For 10 crystals of space group P-6m2, the table shows the density and elastic constant C11. These were obtained from PET-OMat-S calculations in UPET 0.3.1.

```
crystal	density (g/cm³)	C11 (GPa)
V3Mn3Pb2	10.1	132.32
ZrNi6Si3Ge3	7.3	223.19
Ba2ScAsC	4.4	40.65
Zr2Ta2VN5	10.0	506.72
Mn6GaBi	9.2	86.57
MgCo6Si3Ge3	6.9	267.92
BaSrMn2O6	5.2	143.51
Cr4AlPbC2	7.7	215.06
Sc5GaN6	3.9	217.17
Zn3Pt3Sn2	12.2	75.31
```

Knowing the density of a crystal here says little about its elastic constant C11. At the top of the range in density stands Zn3Pt3Sn2, with 12.2 g/cm³. At the bottom stands Sc5GaN6, with 3.9 g/cm³. V3Mn3Pb2 and Zr2Ta2VN5 are close in density (10.1 g/cm³, 10.0 g/cm³). They differ clearly in elastic constant C11 (132.32 GPa, 506.72 GPa).